The table that follows reports the band gap and mean nearest-neighbour distance of 14 crystals of space group R-3 that contain sulfur, each calculated with PBE in VASP.

```
crystal	band gap (eV)	mean nearest-neighbour distance (Å)
AlInS3	1.25	2.4487
Mo6SnS8	0.00	2.4396
VMnB2S6	0.00	1.9449
CaMo6S8	0.00	2.4431
ZnCdC2S6	0.62	1.8978
GaInS3	0.25	2.4715
MoS3O12	1.16	1.5978
Cr2S3	0.35	2.3892
MgCdC2S6	0.87	1.9043
AlGaS3	1.38	2.3965
Ba2TaAsS6	0.73	2.6029
Mo6PbS8	0.00	2.4467
La2ZnNiS6	0.00	2.4474
Ba2ScTaS6	0.77	2.6050
```

The mean nearest-neighbour distance of Cr2S3 (2.3892 Å) is close to that of AlGaS3 (2.3965 Å), whereas their band gap is clearly different (0.35 eV and 1.38 eV). Across these crystals, knowing the mean nearest-neighbour distance says little about the band gap.